### Crystals of space group P4/nmm that contain copper: formation energy, density and lattice parameter a

Calculated values of the formation energy, density and lattice parameter a for 8 crystals of space group P4/nmm that contain copper are collected in the table. The calculations used SevenNet-l3i5 in SevenNet.

| crystal | formation energy (eV/atom) | density (g/cm³) | a (Å) |
|---|---|---|---|
| Cu2Ge | 0.0344 | 7.9 | 3.737 |
| LaCuTeO | -1.9120 | 7.0 | 4.172 |
| ZrCuSiAs | -0.6129 | 6.5 | 3.680 |
| TiCu | -0.1653 | 6.4 | 3.125 |
| LaCuSO | -2.0694 | 6.1 | 3.996 |
| CuSnO2 | -0.8856 | 5.4 | 3.888 |
| MgCuAs | -0.3586 | 5.4 | 3.981 |
| LiAl2Cu2 | -0.0902 | 3.9 | 3.755 |

LaCuTeO has the largest lattice parameter a in the table, 4.172 Å, and TiCu the smallest, 3.125 Å. In most cases, a crystal with a higher formation energy has a smaller lattice parameter a. Against this tendency, Cu2Ge has a higher formation energy than TiCu (0.0344 eV/atom against -0.1653 eV/atom) and still a larger lattice parameter a (3.737 Å against 3.125 Å). Compare LiAl2Cu2 and ZrCuSiAs as well. The formation energy of LiAl2Cu2 (-0.0902 eV/atom) is higher than that of ZrCuSiAs (-0.6129 eV/atom), while the lattice parameter a of LiAl2Cu2 is larger, with 3.755 Å against 3.680 Å.